# Crystals of the CsCl type and their Young's modulus, elastic constant C11 and bulk modulus

I ran rVV10 calculations in the unnamed plane-wave code for 6 crystals of the CsCl type. The table gives their Young's modulus, elastic constant C11 and bulk modulus.

```
crystal  Young's modulus (GPa)  C11 (GPa)  bulk modulus (GPa)
LiAu                      35.1       57.8               55.58
YIn                       58.2       66.9               58.00
YCu                       89.5      116.7               73.06
MgAu                      78.5      101.5               80.99
ZnAu                      46.9      115.6              110.69
MnAu                      87.1      127.2              111.55
```

Crystals with a higher Young's modulus mostly have a higher elastic constant C11 as well. It is a tendency, not a strict rule. Against this, YIn has a higher Young's modulus than ZnAu (58.2 GPa against 46.9 GPa). Its elastic constant C11, 66.9 GPa, is lower than that of ZnAu, 115.6 GPa. The highest Young's modulus belongs to YCu, with 89.5 GPa. The lowest belongs to LiAu, with 35.1 GPa.